Computed values of density and volume per atom for crystals that contain selenium

The following table gives the calculated density and volume per atom of 11 crystals that contain selenium. The calculations were carried out with BLYP in VASP 6.6.1. Unlike the other quantities, the mean atomic mass follows from the formula and is not a calculated result.

| crystal | density (g/cm³) | mean atomic mass (u) | volume per atom (Å³) |
|---|---|---|---|
| ZnSe (zinc blende) | 4.79 | 72.2 | 25.0 |
| PbSe (rock salt) | 7.38 | 143.1 | 32.2 |
| PtSe (WC type) | 10.95 | 137.0 | 20.8 |
| HgSe (zinc blende) | 6.97 | 139.8 | 33.3 |
| CdSe (zinc blende) | 5.01 | 95.7 | 31.7 |
| CdSe (wurtzite) | 5.00 | 95.7 | 31.8 |
| Li2Se (antifluorite) | 2.75 | 31.0 | 18.7 |
| SnSe (rock salt) | 5.45 | 98.8 | 30.1 |
| NaBe2Se2 (P-6m2) | 3.39 | 39.8 | 19.5 |
| PbSe (CsCl type) | 8.06 | 143.1 | 29.5 |
| CdSe (rock salt) | 6.24 | 95.7 | 25.5 |

The largest volume per atom in the table is found for HgSe (33.3 Å³), and the smallest volume per atom for Li2Se (18.7 Å³). In general, a higher mean atomic mass is accompanied by a larger volume per atom, although the relation is not strict. The tendency does not hold for PtSe and CdSe (zinc blende). Here PtSe has the higher mean atomic mass (137.0 u, against 95.7 u for CdSe (zinc blende)), but its volume per atom, 20.8 Å³, is smaller than the 31.7 Å³ found for CdSe (zinc blende).